For 14 films with (110) faces I calculated the surface energy and work function with PBEsol, using GPAW, and collected the results in the table below.

| crystal | crystal structure | film | surface energy (J/m²) | work function (eV) |
|---|---|---|---|---|
| ZnO(110) | rock salt | 7.6 Å | 1.680 | 5.01 |
| ZrTiN2(110) | P4/mmm | 8.8 Å | 1.501 | 2.35 |
| LiPd2Bi(110) | P4/mmm | 7.2 Å | 0.721 | 4.32 |
| CaBe2Ge2(110) | P4/nmm | 4.0 Å | 1.035 | 3.88 |
| NbP(110) | I4_1md | 8.2 Å | 2.497 | 4.01 |
| WSi2(110) | I4/mmm | 6.8 Å | 2.524 | 4.41 |
| TeSe(110) | P4/mmm | 11.5 Å | 0.241 | 4.89 |
| WSiGe(110) | P4/mmm | 6.9 Å | 2.210 | 4.42 |
| HfC(110) | rock salt | 9.8 Å | 3.916 | 3.60 |
| Fe(110) | bcc | 13.8 Å | 2.913 | 4.97 |
| TiOs(110) | CsCl type | 10.8 Å | 3.189 | 4.78 |
| Ta2NbIr(110) | Heusler | 6.8 Å | 2.867 | 4.63 |
| Al(110) | fcc | 5.7 Å | 1.037 | 4.22 |
| AlIr(110) | CsCl type | 12.7 Å | 2.025 | 5.12 |

There is no clear trend linking work function and surface energy among the entries here. Compare TeSe(110) and Fe(110). Their work function is almost equal, 4.89 eV and 4.97 eV, while the surface energy is 0.241 J/m² for TeSe(110) and 2.913 J/m² for Fe(110). Of all the entries, TeSe(110) has the lowest surface energy (0.241 J/m²), while HfC(110) has the highest (3.916 J/m²).